**Data set: substitution energy, change in volume per atom and distance to the site's neighbours of point defects in crystals that contain gallium**

Each row holds one of 11 point defects in crystals that contain gallium, with its substitution energy, change in volume per atom and distance to the site's neighbours as calculated by MACE-MPA-0+D3(BJ) in MACE.

| crystal | crystal structure | defect | substitution energy (eV) | change in volume (%) | mean distance to neighbours (Å) |
|---|---|---|---|---|---|
| Al3GaIn2N6 | P3m1 | Ge-doped, cell of 36 atoms | 4.5 | 4.50 | 2.39 |
| Al4Ga2P3N3 | P3m1 | Sn-doped, cell of 48 atoms | 1.4 | 1.22 | 2.44 |
| K2NaGaAs2 | C2/c | Pb-doped, cell of 24 atoms | 1.1 | 3.83 | 2.82 |
| GaAlAs2 | P3m1 | Cd-doped, cell of 36 atoms | 1.1 | 1.41 | 2.62 |
| GaInSe2 | P-3m1 | Zn-doped, −1.2% biaxial strain in the (0001) plane, cell of 32 atoms | 0.6 | 0.12 | 2.53 |
| Ga4SeS3 | Cm | Zn-doped, cell of 32 atoms | 0.4 | 0.60 | 2.43 |
| Ga4Se3S | P3m1 | Br-doped, cell of 32 atoms | 0.2 | 0.24 | 2.60 |
| GaTe | P-6m2 | Zn-doped, cell of 32 atoms | 0.2 | 0.50 | 2.59 |
| Ga4As3P | P-43m | S-doped, cell of 32 atoms | −0.3 | 0.09 | 2.48 |
| AlGaBiSb | R3m | Se-doped, cell of 28 atoms | −0.4 | −0.78 | 2.62 |
| Al2GaN3 | I4/mmm | O-doped, cell of 30 atoms | −2.3 | 0.36 | 2.13 |

In most cases, a crystal whose change in volume per atom is larger also has a higher substitution energy. Compare Zn-doped GaTe with Zn-doped GaInSe2: Zn-doped GaTe has a larger change in volume per atom (0.50 % against 0.12 %), and still its substitution energy is lower (0.2 eV against 0.6 eV).